**Substitution energy and maximum atomic spin moment of palladium-doped crystals**

This page collects the calculated substitution energy and maximum atomic spin moment of 6 palladium-doped crystals, obtained with r2SCAN in the unnamed plane-wave code.

```
crystal  crystal structure                      defect  substitution energy (eV)  max. spin moment of an atom (μB)
Fe                     bcc  Pd-doped, cell of 32 atoms                     -0.31                               2.9
Si3N4               P6_3/m  Pd-doped, cell of 42 atoms                      8.96                               0.7
SiO2              P4_12_12  Pd-doped, cell of 24 atoms                     10.85                               0.7
LaAlO3                R-3c  Pd-doped, cell of 40 atoms                      8.77                               0.7
HfCo2Sn            Heusler  Pd-doped, cell of 32 atoms                     -0.40                               1.3
LiNbO3                 R3c  Pd-doped, cell of 70 atoms                      5.41                               0.8
```

Crystals with a higher substitution energy mostly have a smaller maximum atomic spin moment. Not all crystals follow this. Pd-doped Fe has a higher substitution energy than Pd-doped HfCo2Sn (-0.31 eV against -0.40 eV) but a larger maximum atomic spin moment (2.9 μB against 1.3 μB). Crystals that contain oxygen (3 in the table) average 8.34 eV in substitution energy, the rest 2.75 eV. The defects are neutral, and their energies are for atoms exchanged with the pure elements.